Crystals of space group R3m compared by minimum direct gaps

Below are 11 crystals of space group R3m with their minimum direct gaps. The values come from SCAN calculations in VASP 6.6.1. Before these calculations, the structures were relaxed with PBEsol. The mean atomic mass is fixed by the formula and is not an output of the calculations.

| crystal | minimum direct gap (eV) | mean atomic mass (u) |
|---|---|---|
| SnPbTeS | 0.2 | 121 |
| AlBiO3 | 3.3 | 57 |
| AlIn3P4 | 1.5 | 62 |
| AlInB2N4 | 1.0 | 27 |
| ZnGaTlO4 | 0.7 | 58 |
| AlIn3As4 | 0.4 | 84 |
| GaInN2 | 0.5 | 53 |
| Zn3Cd3HgSe7 | 0.5 | 92 |
| AlIn3N4 | 0.4 | 53 |
| MgAl2O4 | 5.4 | 20 |
| Al4GaN5 | 3.7 | 25 |

Where the mean atomic mass is higher, the minimum direct gap is mostly smaller. The tendency does not hold for AlIn3P4 and GaInN2. Although AlIn3P4 has the higher mean atomic mass of the two (62 u, 53 u), its minimum direct gap of 1.5 eV is larger than the 0.5 eV of GaInN2. ZnGaTlO4 and AlIn3N4 are a further exception. ZnGaTlO4 has the higher mean atomic mass (58 u against 53 u), yet its minimum direct gap of 0.7 eV is larger than that of AlIn3N4, which is 0.4 eV. For the 3 crystals that contain oxygen, the mean minimum direct gap is 3.1 eV. The remaining crystals give 1.0 eV. With almost equal mean atomic masses, 57 u for AlBiO3 and 58 u for ZnGaTlO4, the two still differ clearly in minimum direct gap (3.3 eV, 0.7 eV).